Using HSE06@PBE in GPAW, we obtained the band gaps of 8 crystals of space group I-42m. The table shows them. The crystal structures were relaxed with r2SCAN beforehand. Mean atomic masses are taken from the formula alone.

```
crystal,band gap (eV),mean atomic mass (u)
Ga3AlAs4,1.6,67.0
In2CdTe4,1.2,121.8
SrHfAl2O6,5.1,41.6
ZnIn2Se4,1.7,87.3
BaZr2SnO6,3.7,53.4
Ba6SiGeO10,5.0,60.3
BaZrAl2O6,4.7,37.9
LuYAl2O6,5.7,41.4
```

For band gap, LuYAl2O6 stands at the top with 5.7 eV. In2CdTe4 stands at the bottom with 1.2 eV. The band gap largely runs against the mean atomic mass. Crystals with a higher mean atomic mass mostly show a smaller band gap. An exception is SrHfAl2O6. Its mean atomic mass of 41.6 u is higher than the 37.9 u of BaZrAl2O6. Its band gap of 5.1 eV is larger than the 4.7 eV of BaZrAl2O6. The mean band gap is 4.8 eV among the 5 crystals that contain oxygen and 1.5 eV among the remaining ones.